## Crystals of space group R-3m and their density, formation energy, mean nearest-neighbour distance and density of states near the Fermi level

The density, formation energy, mean nearest-neighbour distance and density of states near the Fermi level shown here for 7 crystals of space group R-3m were not measured but calculated, with PBEsol as implemented in Quantum ESPRESSO.

```json
[
  {"crystal": "Pb2HN", "density (g/cm³)": 10.6, "formation energy (eV/atom)": 0.4690, "mean nearest-neighbour distance (Å)": 2.5407, "DOS within 0.2 eV of the Fermi level (states/eV per atom)": 0.2},
  {"crystal": "Si4C3", "density (g/cm³)": 3.2, "formation energy (eV/atom)": 0.4177, "mean nearest-neighbour distance (Å)": 1.8777, "DOS within 0.2 eV of the Fermi level (states/eV per atom)": 0.2},
  {"crystal": "Fe2CoNi2", "density (g/cm³)": 8.9, "formation energy (eV/atom)": 0.0356, "mean nearest-neighbour distance (Å)": 2.4622, "DOS within 0.2 eV of the Fermi level (states/eV per atom)": 1.1},
  {"crystal": "LiAl2AgPd4", "density (g/cm³)": 8.8, "formation energy (eV/atom)": -0.6634, "mean nearest-neighbour distance (Å)": 2.5619, "DOS within 0.2 eV of the Fermi level (states/eV per atom)": 0.4},
  {"crystal": "Hf5Al2C3", "density (g/cm³)": 10.5, "formation energy (eV/atom)": -0.8121, "mean nearest-neighbour distance (Å)": 2.3918, "DOS within 0.2 eV of the Fermi level (states/eV per atom)": 0.2},
  {"crystal": "RhPb", "density (g/cm³)": 13.5, "formation energy (eV/atom)": 0.1299, "mean nearest-neighbour distance (Å)": 2.7780, "DOS within 0.2 eV of the Fermi level (states/eV per atom)": 0.5},
  {"crystal": "Zr4WC5", "density (g/cm³)": 8.3, "formation energy (eV/atom)": -0.7484, "mean nearest-neighbour distance (Å)": 2.2812, "DOS within 0.2 eV of the Fermi level (states/eV per atom)": 0.2}
]
```

On the whole, the mean nearest-neighbour distance increased with the density, so that crystals with a higher density mostly had a larger mean nearest-neighbour distance. This did not hold for Hf5Al2C3 and LiAl2AgPd4. The density of Hf5Al2C3, 10.5 g/cm³, exceeded that of LiAl2AgPd4, 8.8 g/cm³, but the mean nearest-neighbour distance of Hf5Al2C3 was smaller, at 2.3918 Å against 2.5619 Å. The mean nearest-neighbour distance ranged from 1.8777 Å for Si4C3 to 2.7780 Å for RhPb.